**Volume per atom and maximum zone-centre phonon frequency without LO shift of crystals that contain copper**

Below you'll find 8 crystals that contain copper with their volume per atom and maximum zone-centre phonon frequency without LO shift. These are calculated values. The method was revPBE, run in SIESTA 5.4.2.

| crystal | structure | volume per atom (Å³) | max. phonon at Γ, no LO shift (cm⁻¹) |
|---|---|---|---|
| Cu2TeSe | P-6m2 | 20.1 | 156 |
| CuPdSn8 | C222 | 25.8 | 156 |
| Cu2ZnSnS4 | I-4 | 21.4 | 315 |
| Al2Cu | CdI2 type | 14.9 | 344 |
| Al2Cu | P-3m1 | 14.9 | 345 |
| CuRhO2 | I4_1/amd | 11.1 | 455 |
| Cu2O | Pn-3m | 13.7 | 591 |
| ScAlCu2O4 | P-3m1 | 11.9 | 723 |

Crystals with a larger volume per atom mostly have a lower maximum zone-centre phonon frequency without LO shift. It is a tendency, not a strict rule. Cu2ZnSnS4 is one case that doesn't fit. Its volume per atom of 21.4 Å³ is larger than the 20.1 Å³ of Cu2TeSe. Its maximum zone-centre phonon frequency without LO shift of 315 cm⁻¹ is higher than the 156 cm⁻¹ of Cu2TeSe. For volume per atom, CuPdSn8 is at the top with 25.8 Å³. CuRhO2 is at the bottom with 11.1 Å³.